**Computed band gap and surface energy of films that contain arsenic**

What you see in the table are the band gap and surface energy of 19 films that contain arsenic, calculated with PBEsol using GPAW 26.7.0.

```
crystal         crystal structure    film  band gap (eV)  surface energy (J/m²)
InAs(10-10)              wurtzite  11.2 Å            0.6                  0.475
Ga2SbAs(11-20)                R3m   4.2 Å            1.2                  0.477
Al3BiAs2(100)               I-4m2   4.2 Å            1.0                  0.546
AlGa4As5(010)                  Cm   8.1 Å            1.0                  0.702
Mo2As2O(0001)                R-3m  18.9 Å            0.0                  0.724
BaAgAs(11-20)            P6_3/mmc   9.1 Å            0.4                  0.797
LiBeAs(100)                P4/nmm  11.2 Å            1.2                  0.696
Ga3As2P(100)                I-4m2   4.0 Å            1.6                  0.644
BaCu2As2(100)              I4/mmm  10.5 Å            0.0                  0.870
Al3In2As5(100)               Imm2   4.1 Å            1.7                  0.585
NiRhAs(100)                P4/nmm   5.3 Å            0.0                  1.750
Ga5Sb4As(100)                 I-4  14.3 Å            0.6                  0.729
Ga3SbAs2(100)               I-4m2   6.2 Å            0.0                  0.657
TaAs2(100)                   C2/m  12.2 Å            0.0                  1.742
In4AsP3(010)                   Cm  10.5 Å            1.2                  0.580
In3As2P(100)                 Imm2   4.3 Å            1.6                  0.496
AlGaInAs3(110)             C222_1  11.0 Å            0.4                  1.132
TiAs(11-20)             NiAs type   9.0 Å            0.0                  1.613
BaCdAsF(100)               P4/nmm  10.9 Å            0.8                  0.677
```

The band gap and the surface energy mostly pull in opposite directions here. Where the band gap is larger, the surface energy is usually lower. Not every pair fits. For Ga3As2P(100) the band gap is 1.6 eV and for InAs(10-10) it is 0.6 eV, so Ga3As2P(100) is ahead there. Its surface energy, however, is higher: 0.644 J/m² for Ga3As2P(100), 0.475 J/m² for InAs(10-10). The surface energy is highest for NiRhAs(100) (1.750 J/m²) and lowest for InAs(10-10) (0.475 J/m²).